### How crystals of space group C2/m compare in Debye temperature and bulk modulus

The Debye temperature and bulk modulus of 10 crystals of space group C2/m fill the table below. None of these numbers is measured. CP2K 2026.2 computes them all with PBE.

| crystal | elastic Debye temperature (K) | bulk modulus (GPa) |
|---|---|---|
| K2LaScTe4 | 193.25 | 27 |
| Ge3Pb | 215.74 | 45 |
| K2LaAlTe4 | 185.07 | 26 |
| Hf4ZnPt | 249.60 | 129 |
| Pb6SeS5 | 221.99 | 52 |
| KYC4 | 339.68 | 41 |
| Sr2ScTaO6 | 494.19 | 150 |
| HfNbO4 | 388.50 | 176 |
| SiGe2 | 404.34 | 69 |
| Rb4PdPtC4 | 207.83 | 34 |

The Debye temperature ranges from 185.07 K for K2LaAlTe4 up to 494.19 K for Sr2ScTaO6. Crystals with a higher bulk modulus mostly have a higher Debye temperature as well. The trend does not hold for Pb6SeS5 and KYC4. The bulk modulus of Pb6SeS5 (52 GPa) exceeds that of KYC4 (41 GPa), while the Debye temperature of Pb6SeS5 (221.99 K) is lower than the 339.68 K of KYC4.